Calculations with PET-OMAD-S in UPET gave the elastic constant C12, maximum zone-centre phonon frequency without LO shift, Debye temperature and shear modulus of the 16 crystals of space group R3m that contain selenium in this table.

```
crystal,C12 (GPa),"max. phonon at Γ, no LO shift (cm⁻¹)",elastic Debye temperature (K),shear modulus (GPa)
Hg5Te2Se3,36.59,170.7,131.6,12
CdHgTeSe,37.50,154.6,140.9,12
MgHgTeSe,36.71,242.6,144.0,11
Hg5Se4S,41.34,246.4,144.1,14
Ge4PbTe2Se3,22.38,180.2,151.7,12
ZnHgTeSe,32.83,175.3,166.2,16
Mg5Te3Se2,31.65,307.3,183.4,11
AgSbTeSe,47.24,152.9,192.5,21
Zn3Cd3HgSe7,39.50,227.7,205.1,19
Mg2Zn3Te3Se2,33.95,311.9,215.1,18
AgSbSeS,57.78,210.6,215.6,21
ZnCd3SeS3,46.40,284.9,231.3,20
Zn2Cd3Se2S3,45.52,324.5,235.0,21
MgZnSe2,39.11,288.6,244.9,19
PtSn3SeS7,18.96,324.2,246.4,23
Zn4CdSe4S,43.30,315.2,257.4,25
```

Where the maximum zone-centre phonon frequency without LO shift is higher, the Debye temperature tends to be higher as well. MgHgTeSe breaks this tendency: its maximum zone-centre phonon frequency without LO shift is higher than that of AgSbTeSe (242.6 cm⁻¹ against 152.9 cm⁻¹), yet its Debye temperature is lower (144.0 K against 192.5 K).